Computed values of the minimum optical phonon frequency, volume per atom and shear modulus are given for 16 crystals of space group Imma. We used PET-MAD-S 1.6 within UPET. The mean atomic mass follows from the composition. It is not an output of the calculations.

| crystal | min. optical phonon at Γ (cm⁻¹) | mean atomic mass (u) | volume per atom (Å³) | shear modulus (GPa) |
|---|---|---|---|---|
| PtSnTe4 | 45.00 | 137.4 | 31.6 | 15.8 |
| Ge2SnN4 | 109.02 | 45.7 | 11.0 | 143.4 |
| ZnCuAu | -60.84 | 108.6 | 15.5 | 29.0 |
| HfSnS4 | 49.63 | 70.9 | 23.5 | 27.6 |
| AlCuAg | -83.27 | 66.1 | 15.5 | 34.8 |
| MgCuAg | 23.18 | 65.2 | 16.5 | 38.7 |
| NbMo | 159.06 | 94.4 | 16.9 | 59.4 |
| MoGeS4 | -80.92 | 49.5 | 20.0 | 34.9 |
| PtSnSe4 | 61.20 | 104.9 | 25.8 | 23.5 |
| TiMoSe4 | -84.28 | 76.6 | 21.2 | 45.3 |
| HfTiSe4 | -54.29 | 90.4 | 24.0 | 28.6 |
| ZrAlPd | 94.91 | 74.9 | 16.9 | 84.1 |
| CdCuAg | -39.37 | 94.6 | 16.7 | 28.9 |
| InCuAu | -42.01 | 125.1 | 17.4 | 21.0 |
| PtSnS4 | 74.09 | 73.7 | 22.4 | 29.3 |
| MgCuHg | -47.44 | 96.1 | 17.7 | 27.3 |

In most cases, the crystals with a higher mean atomic mass have a lower shear modulus. An exception appears for NbMo and HfSnS4. Their mean atomic masses are 94.4 u and 70.9 u, so the mean atomic mass of NbMo is higher. Their shear moduli are 59.4 GPa and 27.6 GPa, so the shear modulus of NbMo is higher. The comparison of ZrAlPd with MoGeS4 gives another counterexample. For ZrAlPd, the mean atomic mass is 74.9 u, and for MoGeS4, it is 49.5 u. Despite the higher mean atomic mass, ZrAlPd has a shear modulus of 84.1 GPa, which is higher than the 34.9 GPa of MoGeS4. Ge2SnN4 has the highest shear modulus in the table, at 143.4 GPa. PtSnTe4 has the lowest, at 15.8 GPa. ZrAlPd and PtSnS4 have nearly the same mean atomic mass, at 74.9 u and 73.7 u. Their shear moduli differ clearly, at 84.1 GPa and 29.3 GPa.

A negative phonon frequency in this table corresponds to an imaginary mode. This result implies that the crystal is not stable in the given structure.